For this exercise we calculated the electron affinity, ionisation energy and band gap of 8 films with (010) faces with vdW-DF2, using SIESTA 5.4.2, and collected the results in the table. Before the calculations, all structures were relaxed with a different method, PBEsol.

| crystal | crystal structure | film | electron affinity (eV) | ionisation energy (eV) | band gap (eV) |
|---|---|---|---|---|---|
| KIO3(010) | P2_1/m | 9.6 Å | 3.22 | 6.53 | 3.31 |
| NaLiY2Se4(010) | C2/m | 6.1 Å | 3.24 | 4.38 | 1.14 |
| YTaO4(010) | P2/c | 10.8 Å | 3.66 | 7.76 | 4.10 |
| Ge3Sn(010) | P2_1/m | 6.2 Å, H-capped | 3.68 | 5.28 | 1.60 |
| CaCdS2O8(010) | Amm2 | 6.9 Å | 4.04 | 7.83 | 3.80 |
| Pb2O3(010) | Cmcm | 16.6 Å | 4.25 | 5.34 | 1.09 |
| PdSeS(010) | P2_1/c | 5.7 Å | 4.92 | 5.49 | 0.57 |
| GaInN2(010) | Cm | 8.4 Å | 4.94 | 5.70 | 0.76 |

In most cases, the crystal with the larger electron affinity has the smaller band gap. A counterexample is found in CaCdS2O8(010) and NaLiY2Se4(010): 4.04 eV against 3.24 eV in electron affinity, so CaCdS2O8(010) has the larger electron affinity, but 3.80 eV against 1.14 eV in band gap, so its band gap is larger.